Computed minimum direct gap and formation energy of crystals of four elements

We compute the minimum direct gap and formation energy of 13 crystals of four elements with rVV10, using VASP 6.6.1, and collect the results in the table.

| crystal | minimum direct gap (eV) | formation energy (eV/atom) |
|---|---|---|
| HfTiN2F2 (P-4m2) | 2.300 | -2.24 |
| GaAsP2Se6 (R3) | 0.820 | -0.09 |
| In3GeSbS7 (P3m1) | 0.804 | -0.54 |
| InGe2SbS5 (P3m1) | 0.773 | -0.45 |
| Ge4Sn4TeSe7 (Pm) | 0.693 | -0.33 |
| HfPtPbO4 (I4mm) | 0.661 | -1.62 |
| InGe2SbSe5 (P3m1) | 0.586 | -0.32 |
| Ge6Sn2Te3Se5 (Pm) | 0.576 | -0.23 |
| GeBi2Sb2S7 (P3m1) | 0.457 | -0.41 |
| GeSnTeSe (Pm) | 0.418 | -0.25 |
| GaGe2BiSe5 (P3m1) | 0.410 | -0.31 |
| WMo3Te3Se5 (P3m1) | 0.301 | -0.36 |
| HfCdGe2O5 (P3m1) | 0.249 | -1.73 |

The minimum direct gap reaches its maximum for HfTiN2F2 (2.300 eV) and its minimum for HfCdGe2O5 (0.249 eV). Across the table, the formation energy gives no clear guide to the minimum direct gap. The 3 crystals that contain hafnium have a mean minimum direct gap of 1.070 eV, the others one of 0.584 eV.